**Data set on crystals that contain phosphorus, with minimum direct gaps**

This entry records minimum direct gaps of 9 crystals that contain phosphorus. The values were calculated with PBEsol+D3, using GPAW 26.7.0. The crystal structures had been relaxed with r2SCAN+D3(BJ) beforehand. The mean atomic mass was derived from the formula alone.

| crystal | mean atomic mass (u) | minimum direct gap (eV) |
|---|---|---|
| AuSbP2Se6 (C2) | 85.5 | 1.109 |
| AgSbP2Se6 (C2) | 76.5 | 1.047 |
| CuSbP2Se6 (C2) | 72.1 | 0.931 |
| NaSbP2Se6 (C2) | 68.1 | 1.298 |
| SiPCl (Cc) | 31.5 | 0.856 |
| InB5P3N3 (Amm2) | 25.3 | 0.368 |
| GaB5P3N3 (Amm2) | 21.6 | 0.469 |
| AlB5P3N3 (Amm2) | 18.0 | 0.477 |
| Al2B4PN5 (P3m1) | 16.5 | 0.632 |

On the whole, a larger minimum direct gap went with a higher mean atomic mass in this table. Against this tendency, Al2B4PN5 had a larger minimum direct gap than InB5P3N3 (0.632 eV and 0.368 eV) but a lower mean atomic mass (16.5 u and 25.3 u). A mean minimum direct gap of 0.486 eV was found for the 4 crystals that contain boron, and of 1.048 eV for the others. The minimum direct gap ranged from 0.368 eV for InB5P3N3 to 1.298 eV for NaSbP2Se6.